The rows hold 7 crystals of space group Amm2 that contain nickel. Their lattice parameter a, density and formation energy are calculated values, obtained with LDA in SIESTA 5.4.2.

| crystal | a (Å) | density (g/cm³) | formation energy (eV/atom) |
|---|---|---|---|
| Ni2Pd4Ge3 | 2.975 | 10.434 | -0.39 |
| LiNi3Cu3Sn | 4.122 | 8.681 | -0.02 |
| Hf3Ti3Al2Ni | 3.128 | 8.644 | -0.30 |
| Zr2AlIn2CdNi4 | 3.324 | 8.307 | -0.30 |
| Al3NiCuRh | 2.896 | 6.882 | -0.69 |
| Zr2HfTi3Al2Ni | 3.136 | 6.633 | -0.28 |
| Zr3Ti3Al2Ni | 3.153 | 5.645 | -0.29 |

The largest lattice parameter a belongs to LiNi3Cu3Sn (4.122 Å), and the smallest lattice parameter a to Al3NiCuRh (2.896 Å). Where the formation energy is higher, the lattice parameter a is mostly larger too. One exception is Zr2HfTi3Al2Ni. Its formation energy is higher than that of Zr2AlIn2CdNi4, -0.28 eV/atom against -0.30 eV/atom. Yet its lattice parameter a is smaller, 3.136 Å against 3.324 Å.